## Defect formation energy and outward shift of the neighbours across tin vacancies, calculated values

The defect formation energy and outward shift of the neighbours of 12 tin vacancies are tabulated below. I obtained them from calculations with PBE, carried out in Quantum ESPRESSO 7.5.

<table>
<tr><th>crystal</th><th>crystal structure</th><th>defect</th><th>defect formation energy (eV)</th><th>mean outward shift of neighbours (Å)</th></tr>
<tr><td>Rb2Sn2O3</td><td>R-3m</td><td>Sn vacancy, cell of 27 atoms</td><td>3.62</td><td>0.3</td></tr>
<tr><td>Sn3N4</td><td>Fd-3m</td><td>Sn vacancy (6-fold site), cell of 27 atoms</td><td>7.09</td><td>0.2</td></tr>
<tr><td>Zn2GeSnO6</td><td>R3</td><td>Sn vacancy, cell of 39 atoms</td><td>8.70</td><td>0.1</td></tr>
<tr><td>BaSnO3</td><td>cubic perovskite</td><td>Sn vacancy, cell of 39 atoms</td><td>9.69</td><td>0.1</td></tr>
<tr><td>GeSn3O8</td><td>Cmmm</td><td>Sn vacancy (site 2 of 2), cell of 23 atoms</td><td>10.91</td><td>0.1</td></tr>
<tr><td>ZrTiPt2Sn2</td><td>R3m</td><td>Sn vacancy (4-fold site), cell of 23 atoms</td><td>3.89</td><td>0.0</td></tr>
<tr><td>Ta6InSn</td><td>Pm-3</td><td>Sn vacancy, cell of 31 atoms</td><td>4.00</td><td>-0.1</td></tr>
<tr><td>TiSn3S8</td><td>R-3m</td><td>Sn vacancy, cell of 23 atoms</td><td>1.76</td><td>-0.1</td></tr>
<tr><td>LiScSn</td><td>half-Heusler</td><td>Sn vacancy, cell of 23 atoms</td><td>3.37</td><td>-0.3</td></tr>
<tr><td>ZnSnAs2</td><td>P3m1</td><td>Sn vacancy, cell of 35 atoms</td><td>2.62</td><td>-0.3</td></tr>
<tr><td>SiSn</td><td>R3m</td><td>Sn vacancy (next to 1 Si and 3 Sn), cell of 31 atoms</td><td>1.17</td><td>-0.5</td></tr>
<tr><td>SiSn7</td><td>P-43m</td><td>Sn vacancy (next to 1 Si and 3 Sn), cell of 31 atoms</td><td>1.43</td><td>-0.6</td></tr>
</table>

Outward shift of the neighbours and defect formation energy broadly move together. Most crystals with a larger outward shift of the neighbours also have a higher defect formation energy. Not every crystal fits. Compared with the Sn vacancy in Zn2GeSnO6, the Sn vacancy in Rb2Sn2O3 has a larger outward shift of the neighbours (0.3 Å versus 0.1 Å) but a lower defect formation energy (3.62 eV versus 8.70 eV). The Sn vacancy in Sn3N4 and the Sn vacancy in BaSnO3 do not follow the tendency either. With 0.2 Å against 0.1 Å, the Sn vacancy in Sn3N4 has the larger outward shift of the neighbours, but its defect formation energy is lower, at 7.09 eV compared with 9.69 eV for the Sn vacancy in BaSnO3. Crystals that contain oxygen (4 of them) average 0.1 Å in outward shift of the neighbours, while the remaining ones average -0.2 Å. For the defects, which are neutral, the energies assume exchange of atoms with the pure elements.